The table below gives the elastic constant C12, volume per atom, elastic constant C11 and elastic constant C33 of 8 crystals of space group P3m1. All values were obtained from PET-MAD-S 1.6 calculations carried out in UPET.

| crystal | C12 (GPa) | volume per atom (Å³) | C11 (GPa) | C33 (GPa) |
|---|---|---|---|---|
| Al3B2AsN6 | 225.4 | 9.35 | 259.95 | 453 |
| RuWC2 | 211.7 | 12.27 | 296.27 | 417 |
| HgGeN2 | 82.0 | 13.78 | 169.39 | 339 |
| Ga2PN | 72.3 | 15.59 | 194.89 | 258 |
| InAuPdSn | 96.4 | 21.22 | 113.54 | 157 |
| Al5InP2N4 | 99.1 | 13.88 | 200.68 | 134 |
| ZnHg2Te2S | 35.2 | 29.99 | 58.78 | 89 |
| Na3Li3Bi2 | 16.2 | 26.02 | 41.92 | 50 |

Of the crystals considered, Al3B2AsN6 has the highest elastic constant C12, at 225.4 GPa, whereas Na3Li3Bi2, at 16.2 GPa, has the lowest. A higher elastic constant C11 is, on the whole, accompanied by a higher elastic constant C12. The comparison of Ga2PN with InAuPdSn runs counter to this trend. Although Ga2PN has the higher elastic constant C11 of the two (194.89 GPa against 113.54 GPa), its elastic constant C12 is lower (72.3 GPa against 96.4 GPa).